The values of minimum direct gap and mean nearest-neighbour distance shown here for 10 crystals of two elements come from PBEsol calculations carried out in VASP 6.6.1. Unlike the other columns, the mean atomic mass comes straight from the formula rather than from the calculations.

| crystal | structure | mean atomic mass (u) | minimum direct gap (eV) | mean nearest-neighbour distance (Å) |
|---|---|---|---|---|
| SiO2 | Pbca | 20.03 | 5.68 | 1.76 |
| Y2O3 | Pbcn | 45.16 | 4.28 | 2.22 |
| Li3As | Fm-3m | 23.94 | 2.49 | 2.63 |
| Cs2Te | antifluorite | 131.14 | 2.37 | 3.81 |
| SnO2 | C222_1 | 50.24 | 2.18 | 1.94 |
| Ag2Se | Pn-3m | 98.24 | 1.42 | 2.42 |
| Mg3As2 | P4_2/nmc | 44.55 | 1.19 | 2.60 |
| CaSe | CsCl type | 59.52 | 0.62 | 3.12 |
| Na3P | P6_3/mmc | 24.99 | 0.44 | 2.87 |
| SiC | Amm2 | 20.05 | 0.22 | 1.79 |

Of all the entries, SiO2 comes out with the largest minimum direct gap (5.68 eV) and SiC with the smallest minimum direct gap (0.22 eV). The table shows no clear relationship between the mean nearest-neighbour distance and the minimum direct gap. SiO2 and SiC have almost the same mean nearest-neighbour distance (1.76 Å and 1.79 Å), but their minimum direct gap differs clearly: 5.68 eV against 0.22 eV. Of the crystals in the table, 3 contain oxygen. Their mean minimum direct gap is 4.05 eV, while that of the others is 1.25 eV.